The mean nearest-neighbour distance and band gap of single layers

The table covers 6 single layers. Its columns give the mean nearest-neighbour distance and band gap. Every value comes from a calculation with PBEsol in SIESTA.

| crystal | mean nearest-neighbour distance (Å) | band gap (eV) |
|---|---|---|
| Zr2V2Se5S3 | 2.493 | 0.000 |
| VSe2 | 2.484 | 0.000 |
| ReMoO6 | 1.803 | 0.000 |
| NbSe2 | 2.609 | 0.000 |
| NbWTeS3 | 2.479 | 0.000 |
| CoPdBr4 | 2.547 | 0.000 |

For NbSe2, the mean nearest-neighbour distance is 2.609 Å. No other crystal here reaches that. At the other end stands ReMoO6, with 1.803 Å. Here the mean nearest-neighbour distance does not follow the band gap in any clear pattern.